Crystals of three elements and their Poisson's ratio, bulk modulus and density

The following table holds calculated Poisson's ratio, bulk modulus and density for 13 crystals of three elements. UPET was used with PET-OMAD-S for all of them.

| crystal | Poisson's ratio | bulk modulus (GPa) | density (g/cm³) |
|---|---|---|---|
| AlRu2W (Heusler) | 0.394 | 259.4 | 12.28 |
| TiTaRh6 (Fm-3m) | 0.265 | 255.1 | 12.60 |
| Ta2PtW (Ama2) | 0.337 | 246.8 | 18.74 |
| TiCoSi (Pnma) | 0.275 | 177.9 | 5.91 |
| RbTlO2 (R-3m) | 0.335 | 78.5 | 8.04 |
| Ga4AsP3 (P-4m2) | 0.256 | 74.3 | 4.47 |
| Si4GeSn (C222_1) | 0.267 | 72.8 | 3.74 |
| GaAlAs2 (P-4m2) | 0.264 | 65.2 | 4.48 |
| MgAgSn (half-Heusler) | 0.361 | 60.1 | 6.23 |
| LiLaSi (P6_3/mmc) | 0.244 | 53.1 | 4.41 |
| GePb2Se3 (P-3m1) | 0.291 | 52.0 | 7.71 |
| Sc2SnTe4 (I-4m2) | 0.255 | 46.7 | 5.71 |
| Mg4Tl3Ag (Im-3m) | 0.376 | 44.8 | 7.73 |

Crystals with a higher density mostly have a higher Poisson's ratio as well. Not every pair follows the trend. For TiTaRh6, the density is 12.60 g/cm³ and the Poisson's ratio is 0.265. For MgAgSn, they are 6.23 g/cm³ and 0.361. So TiTaRh6 has the higher density but the lower Poisson's ratio. The highest density in the table belongs to Ta2PtW, at 18.74 g/cm³. The lowest belongs to Si4GeSn, at 3.74 g/cm³. Averaged over the 3 crystals that contain silicon, the density is 4.69 g/cm³. Averaged over the others, it is 8.80 g/cm³.